Crystals of space group I4/mmm: density of states near the Fermi level, Fermi velocity and formation energy

Each row is one of 11 crystals of space group I4/mmm. The columns hold density of states near the Fermi level, Fermi velocity and formation energy. The values come from PBE calculations run in SIESTA.

```
crystal,DOS within 0.2 eV of the Fermi level (states/eV per atom),mean Fermi velocity (×10⁵ m/s),formation energy (eV/atom)
Cu2Rh,1.1,3.219,0.07
VPt3,0.9,3.213,-0.47
CoCu2,0.8,3.638,0.13
FeNi2,0.8,3.795,-0.06
VNi2,0.7,2.373,-0.22
TaAl2Ni,0.7,3.180,-0.07
Zr2Ag,0.6,4.113,-0.11
Zr2Cu,0.6,4.043,-0.12
Zr2Au,0.5,4.257,-0.42
Si2Sn,0.5,11.692,0.40
LiCu3,0.3,9.101,-0.03
```

Crystals with a higher density of states near the Fermi level mostly have a lower Fermi velocity. Cu2Rh and VNi2 are one exception to this. The density of states near the Fermi level of Cu2Rh is higher (1.1 states/eV per atom against 0.7 states/eV per atom). Its Fermi velocity is higher (3.219 ×10⁵ m/s against 2.373 ×10⁵ m/s). CoCu2 and TaAl2Ni likewise break the pattern. The density of states near the Fermi level is higher for CoCu2 (0.8 states/eV per atom) than for TaAl2Ni (0.7 states/eV per atom). The Fermi velocity of CoCu2 (3.638 ×10⁵ m/s) is still higher than that of TaAl2Ni (3.180 ×10⁵ m/s). The series Zr2Cu 4.043 ×10⁵ m/s, Zr2Ag 4.113 ×10⁵ m/s, Zr2Au 4.257 ×10⁵ m/s replaces one element by the next one down its group. Each step raises the Fermi velocity.